The following table holds results for 16 crystals of space group P-31m, namely their elastic constant C11, lattice parameter c and elastic constant C13. These were computed with PET-OMAD-S in UPET.

```
crystal	C11 (GPa)	c (Å)	C13 (GPa)
MgSn2Br6	43.09	6.3093	28
SrAs2S6	90.15	6.5275	30
Li2NbF6	93.72	4.5947	46
Li2ZrF6	97.33	4.6419	41
Li2HfF6	99.59	4.6137	42
AuPd2Te6	124.14	4.9479	58
BaW2O6	157.96	5.5104	65
Nb2PbO6	211.93	5.2562	54
PbSb2O6	214.64	5.3671	56
SrSb2O6	217.43	5.3668	50
Ta2PbO6	227.30	5.2852	57
PbAs2O6	258.15	5.4819	63
CaTa2O6	260.98	4.9455	58
SrAs2O6	265.83	5.4292	56
HgAs2O6	287.04	4.9811	73
Nb6C5N	508.86	5.3780	156
```

The elastic constant C13 mostly follows the elastic constant C11, so that a higher elastic constant C11 tends to come with a higher elastic constant C13. BaW2O6 and SrAs2O6 are one counterexample. The elastic constant C11 of SrAs2O6 (265.83 GPa) is higher than that of BaW2O6 (157.96 GPa), but the elastic constant C13 of SrAs2O6 (56 GPa) is lower than that of BaW2O6 (65 GPa).

Looking at the elastic constant C11 column, Nb6C5N comes out on top with 508.86 GPa and MgSn2Br6 at the bottom with 43.09 GPa. If only the 3 crystals that contain fluorine are considered, the mean elastic constant C11 is 96.88 GPa. The remaining crystals give a mean of 220.58 GPa.